The table lists 13 crystals of space group P-3m1 with their formation energy and mean nearest-neighbour distance, calculated with PBE in CP2K. Unlike the other columns, the mean atomic mass comes directly from the formula, not from the calculations.

```
crystal,formation energy (eV/atom),mean atomic mass (u),mean nearest-neighbour distance (Å)
ScAlBN3,-0.63,21,1.772
Al2InN3,-0.60,35,2.114
CoNiP2,-0.42,45,2.304
TiAl2Ni3,-0.63,46,2.526
Ti4Mo2BN,-0.45,51,2.320
CrWMo2N4,-0.42,60,2.137
AlMo4P2C,-0.26,61,2.352
HfMo2N3,-0.72,69,2.194
Rb2PtSi2,-0.02,84,2.732
Ta2Pb4O9,-1.88,89,2.133
NbMo2,-0.08,95,2.771
Ge3SnSb4,0.15,103,2.960
Nb2W,-0.02,123,2.813
```

The mean nearest-neighbour distance ranges from 1.772 Å for ScAlBN3 to 2.960 Å for Ge3SnSb4. A higher formation energy tends to go with a larger mean nearest-neighbour distance in this table. For CrWMo2N4 and TiAl2Ni3, the formation energy is −0.42 eV/atom and −0.63 eV/atom, and the mean nearest-neighbour distance is 2.137 Å and 2.526 Å. Here the crystal with the higher formation energy has the smaller mean nearest-neighbour distance, against the tendency. Al2InN3 and HfMo2N3 form a further exception: Al2InN3 has the higher formation energy (−0.60 eV/atom against −0.72 eV/atom), yet its mean nearest-neighbour distance of 2.114 Å is smaller than the 2.194 Å of HfMo2N3.